**Calculated values of shear modulus, bulk modulus and maximum zone-centre phonon frequency without LO shift for crystals that contain tungsten**

Using SevenNet-l3i5 in SevenNet 0.13.0, we calculated the shear modulus, bulk modulus and maximum zone-centre phonon frequency without LO shift of 20 crystals that contain tungsten, which the table below summarizes. No calculation enters the mean atomic mass, which is fixed by the chemical formula.

| crystal | structure | mean atomic mass (u) | shear modulus (GPa) | bulk modulus (GPa) | max. phonon at Γ, no LO shift (cm⁻¹) |
|---|---|---|---|---|---|
| W2MoO9 | P-3m1 | 50.64 | 111.4 | 212.68 | 994 |
| VWO5 | Cc | 44.97 | 60.3 | 93.06 | 948 |
| FeW3B8 | P3m1 | 57.82 | 110.1 | 325.16 | 947 |
| WMoO6 | P4/mmm | 46.97 | 110.3 | 205.48 | 930 |
| CrCo2WO8 | P2 | 40.14 | 73.9 | 212.13 | 840 |
| IrWO5 | Amm2 | 65.15 | 64.3 | 191.80 | 830 |
| Fe2WB3 | Amm2 | 54.66 | 104.2 | 265.81 | 708 |
| WN | wurtzite | 98.92 | 73.5 | 292.66 | 701 |
| W2MoN3 | P-6m2 | 84.28 | 98.7 | 376.80 | 580 |
| W2MoSi6 | C2/m | 70.24 | 98.5 | 214.71 | 481 |
| CoW3Si6Ge2 | C2/m | 77.02 | 82.4 | 220.18 | 453 |
| Ta2WMoP4 | P3m1 | 95.70 | 101.0 | 221.92 | 404 |
| NbVWSi6 | P2 | 55.13 | 62.5 | 183.96 | 381 |
| TaAl10W | P312 | 52.88 | 39.1 | 125.89 | 325 |
| TiTa2CrW2 | C2/m | 138.24 | 57.4 | 225.49 | 314 |
| Nb3AlPtW3 | R3 | 131.54 | 67.4 | 202.36 | 306 |
| TaAlWMo | F-43m | 121.93 | 44.2 | 237.34 | 285 |
| AlRu2W | Heusler | 103.24 | 50.7 | 244.91 | 238 |
| TiW6 | C2/m | 164.42 | 64.0 | 269.90 | 220 |
| WMo3 | P2/m | 117.92 | 53.7 | 279.95 | 212 |

The maximum zone-centre phonon frequency without LO shift spans from 212 cm⁻¹ for WMo3 to 994 cm⁻¹ for W2MoO9. Where the mean atomic mass is higher, the maximum zone-centre phonon frequency without LO shift is usually lower. The trend does not hold for WN and TaAl10W. Although the mean atomic mass of WN is higher (98.92 u compared with 52.88 u), its maximum zone-centre phonon frequency without LO shift is higher, at 701 cm⁻¹ against 325 cm⁻¹. The comparison of W2MoN3 with NbVWSi6 gives another counterexample. Of the two, W2MoN3 has the higher mean atomic mass, 84.28 u against 55.13 u. Its maximum zone-centre phonon frequency without LO shift, however, is higher than that of NbVWSi6, 580 cm⁻¹ against 381 cm⁻¹. Fe2WB3 and NbVWSi6 have nearly the same mean atomic mass (54.66 u and 55.13 u) but clearly different values of the maximum zone-centre phonon frequency without LO shift (708 cm⁻¹ and 381 cm⁻¹).